## Table of distance to the site's neighbours and maximum gap near the Fermi level for point defects in crystals that contain tellurium

The table below gives calculated distance to the site's neighbours and maximum gap near the Fermi level for 6 point defects in crystals that contain tellurium, obtained with PBE as implemented in VASP.

```
crystal,crystal structure,defect,mean distance to neighbours (Å),max. gap near the Fermi level (eV)
Bi3SbTe6,–,"As-doped, sheet, cell of 20 atoms",3.119,0.629
Sb2TeSe2,–,"Cl-doped, sheet, cell of 35 atoms",2.964,0.562
BiSbTe2Se,–,"Cl-doped, sheet, cell of 20 atoms",3.155,0.494
ZnTe,I-4m2,"25% Cl, +1.2% biaxial strain in the (001) plane",2.679,0.877
BiSbTe3,–,"Cl-doped, sheet, cell of 20 atoms",2.995,0.521
Mg2Zn2HgTe5,R3m,"Li-doped, cell of 30 atoms",2.711,0.694
```

On the whole, maximum gap near the Fermi level and distance to the site's neighbours move in opposite directions: where the maximum gap near the Fermi level is larger, the distance to the site's neighbours tends to be smaller. The trend does not hold for As-doped Bi3SbTe6 and Cl-doped Sb2TeSe2. Although As-doped Bi3SbTe6 has the larger maximum gap near the Fermi level of the two (0.629 eV versus 0.562 eV), its distance to the site's neighbours of 3.119 Å is larger than that of Cl-doped Sb2TeSe2 (2.964 Å).